Net spin moment per atom, formation energy and density of states near the Fermi level of crystals that contain manganese

Values of net spin moment per atom, formation energy and density of states near the Fermi level for 15 crystals that contain manganese are given below. They were calculated with GPAW at the PBEsol level. Unlike the other columns, the mean atomic mass follows directly from the formula.

```
crystal	structure	net moment per atom (μB)	formation energy (eV/atom)	DOS within 0.2 eV of the Fermi level (states/eV per atom)	mean atomic mass (u)
MnFeSn	P6_3/mmc	1.392	0.16	1.2	76
MnMoB2O6	R-3	0.700	-1.97	0.4	27
Ba2MnFeO6	P4/mmm	0.672	-2.08	0.3	48
MgMnO2	P4/mmm	0.779	-1.72	0.3	28
MnNi2Pt	Pmm2	1.237	-0.06	1.1	92
MnAl5Co2PtIr	Pm	0.061	-0.65	0.4	70
Mn3FeTe4	P-3m1	1.516	0.00	0.8	91
MnGaSe2Br	P2/m	0.949	-0.29	0.2	73
MnCo2Ni4Pd	P-4m2	1.102	0.04	1.4	64
Cs2MnTlCl6	Fm-3m	0.400	-1.48	0.2	74
MgMnGe	P4/nmm	0.622	-0.21	0.5	51
MnFe2Ni3	P2/m	1.419	-0.01	1.0	57
Ta2MnFe	P4/mmm	0.185	-0.22	0.7	118
KMnSe2	C2/c	0.000	-0.72	0.5	63
Mn6InSnC2	P4/mmm	0.732	-0.05	0.8	59
```

A higher formation energy tends to go with a higher density of states near the Fermi level. This is a tendency, not a strict rule. Compare MnGaSe2Br with MnMoB2O6. The formation energy is −0.29 eV/atom for MnGaSe2Br and −1.97 eV/atom for MnMoB2O6. The density of states near the Fermi level is 0.2 states/eV per atom for MnGaSe2Br and 0.4 states/eV per atom for MnMoB2O6, so MnGaSe2Br has the lower density of states near the Fermi level despite its higher formation energy. Mn3FeTe4 and MnNi2Pt also break the trend. The formation energy is higher for Mn3FeTe4: 0.00 eV/atom against −0.06 eV/atom. The density of states near the Fermi level of Mn3FeTe4 is nevertheless lower than that of MnNi2Pt, at 0.8 states/eV per atom against 1.1 states/eV per atom. MnFeSn and Ba2MnFeO6 mark the two ends of the formation energy range. The value is 0.16 eV/atom for MnFeSn and −2.08 eV/atom for Ba2MnFeO6.